Each of the 6 sheets that contain germanium in this table has its electron affinity and band gap given, calculated with LDA in GPAW. Before these calculations, the structures had been relaxed with r2SCAN+D3(BJ).

```json
[
  {"crystal": "GeSnSe4", "form": "single layer", "electron affinity (eV)": 5.572, "band gap (eV)": 0.25},
  {"crystal": "GeSn2Se6", "form": "2 layers", "electron affinity (eV)": 5.578, "band gap (eV)": 0.25},
  {"crystal": "CrGeTe3", "form": "2 layers", "electron affinity (eV)": 4.889, "band gap (eV)": 0.30},
  {"crystal": "Ge3As2P", "form": "2 layers", "electron affinity (eV)": 4.277, "band gap (eV)": 0.88},
  {"crystal": "CdGeBr6", "form": "2 layers", "electron affinity (eV)": 5.511, "band gap (eV)": 1.31},
  {"crystal": "GeAs", "form": "single layer", "electron affinity (eV)": 4.044, "band gap (eV)": 1.39}
]
```

GeSnSe4 (electron affinity 5.572 eV) and CdGeBr6 (electron affinity 5.511 eV) are nearly level in electron affinity. In band gap they differ clearly, 0.25 eV against 1.31 eV. Crystals with a larger electron affinity mostly have a smaller band gap. CrGeTe3 and CdGeBr6 are one counterexample. The electron affinity of CdGeBr6 (5.511 eV) is larger than that of CrGeTe3 (4.889 eV), but the band gap of CdGeBr6 (1.31 eV) is larger than that of CrGeTe3 (0.30 eV).